# Status of the band gaps calculations for crystals that contain nitrogen

In this round I calculated band gaps for 10 crystals that contain nitrogen using CP2K 2026.2 with LDA, and I list the values here. I did not relax the structures in this step. They come from an earlier relaxation with rev-vdW-DF2. The mean atomic mass column is taken from the formulas and not from any of the runs.

```
crystal	band gap (eV)	mean atomic mass (u)
ScAlBN3 (Cmcm)	0.000	21
B3SbN4 (Pmm2)	0.000	26
AlB2N3 (P-6m2)	2.629	15
BN (P-6m2)	4.196	12
ScBN2 (P-6m2)	0.000	21
AlGaB2N4 (P-6m2)	1.259	22
InB2N3 (C2/m)	0.000	30
AlB3N4 (Pmm2)	2.302	14
AlBN2 (Pmma)	2.381	16
AlB4PN4 (Cm)	0.559	16
```

On the whole, a lower mean atomic mass is mostly found in the crystals whose band gap is larger. The trend does not hold for AlGaB2N4 and ScAlBN3. Although the band gap of AlGaB2N4 is larger (1.259 eV compared with 0.000 eV), its mean atomic mass of 22 u is higher than the 21 u of ScAlBN3. These results do not establish that all of the crystals can be made. Some of them exist so far only on paper.